# Computed outward shift of the neighbours, defect formation energy and gap between filled and empty levels for point defects in crystals that contain molybdenum

Here we have 10 point defects in crystals that contain molybdenum. For each one, the outward shift of the neighbours, defect formation energy and gap between filled and empty levels were calculated with PBE+D3(BJ) in VASP.

```
crystal    crystal structure                                                                               defect  mean outward shift of neighbours (Å)  defect formation energy (eV)  gap between filled and empty levels (eV)
Mo2TeSeS2               P3m1                            S-on-Mo antisite (next to 3 S and 3 Se), cell of 24 atoms                                   0.1                         5.317                                     0.000
Mo2Se3S                 P3m1  Mo vacancy (next to 6 Se), −1% biaxial strain in the (0001) plane, cell of 23 atoms                                  -0.1                         5.093                                     0.000
WMo3Se4S4               P3m1                                            S vacancy (site 3 of 4), cell of 35 atoms                                   0.0                         3.409                                     0.057
WMoSe4                 P-6m2                                          Se vacancy (next to 3 Mo), cell of 23 atoms                                   0.0                         3.155                                     0.218
W3MoSe7S                P3m1                                           Se vacancy (site 5 of 7), cell of 35 atoms                                   0.0                         3.033                                     0.224
MoS2                P6_3/mmc                S vacancy, +2.4% biaxial strain in the (0001) plane, cell of 23 atoms                                   0.0                         2.065                                     0.030
WMoTeS3                 P3m1                                                         Te vacancy, cell of 23 atoms                                  -0.1                         1.686                                     0.097
W2MoSe2S4                 Cm                                     Se-on-S antisite (site 1 of 4), cell of 27 atoms                                   0.0                         0.595                                     0.806
WMo3Se2S6              P-6m2                                     W-on-Mo antisite (site 1 of 2), cell of 36 atoms                                   0.0                         0.159                                     0.786
W3MoSe2S6                 Cm                                     S-on-Se antisite (next to 3 W), cell of 36 atoms                                   0.0                        -0.596                                     0.827
```

Put the gap between filled and empty levels next to the defect formation energy. Where the gap between filled and empty levels is larger, the defect formation energy is mostly lower. Compare the Se vacancy in WMoSe4 with the S vacancy in MoS2. The gap between filled and empty levels is 0.218 eV for the Se vacancy in WMoSe4 and 0.030 eV for the S vacancy in MoS2. The defect formation energy is 3.155 eV for the Se vacancy in WMoSe4 and 2.065 eV for the S vacancy in MoS2. So here the trend breaks, since the defect formation energy of the Se vacancy in WMoSe4 is higher. The same thing happens with the Se vacancy in W3MoSe7S and the Te vacancy in WMoTeS3. The Se vacancy in W3MoSe7S has a gap between filled and empty levels of 0.224 eV, and the Te vacancy in WMoTeS3 has 0.097 eV. That gives the Se vacancy in W3MoSe7S the larger gap between filled and empty levels. But in defect formation energy it is 3.033 eV against 1.686 eV, so the Se vacancy in W3MoSe7S's defect formation energy is higher. Group the crystals. The 7 that contain tungsten have a mean defect formation energy of 1.634 eV. The remaining ones have a mean of 4.158 eV. Each defect is neutral. The energy is for atoms swapped with the pure elements.